Listed are 12 crystals of four elements with their band gaps, as calculated by LDA in GPAW 26.7.0. The geometries were taken from an earlier relaxation with PBE+D3(BJ). Unlike the other values, the mean atomic mass was not calculated but taken from the formula.

```
crystal      structure  mean atomic mass (u)  band gap (eV)
NbAlBr2N2           Pm                  51.3          0.908
ScVAs2Cl2           Pm                  52.8          0.397
W3MoTe7Se           Pm                 135.0          0.000
ZrHfTa2Se8        P2/m                 105.3          0.000
HfTaSe2S2           Pm                  96.9          0.000
TiTaSe2S2         C2/m                  75.1          0.000
WMo3SeS7          P3m1                  64.6          0.553
Ga6In2Se5S3       P3m1                  71.2          0.567
Al2Ga5InSe8       P3m1                  71.8          0.712
ZrWTeS3           P3m1                  83.1          0.000
ZrSn3SeS7         P3m1                  62.6          0.271
Al4Te2SeS         P3m1                  59.3          0.801
```

The mean atomic mass and the band gap tend to move in opposite directions, a higher mean atomic mass usually being accompanied by a smaller band gap. The tendency does not hold for Al2Ga5InSe8 compared with ScVAs2Cl2. With mean atomic mass values of 71.8 u and 52.8 u, their band gaps are 0.712 eV and 0.397 eV, so the band gap of Al2Ga5InSe8 is larger. If the table is divided, the 3 crystals that contain aluminium give a mean band gap of 0.807 eV, and the others give 0.199 eV.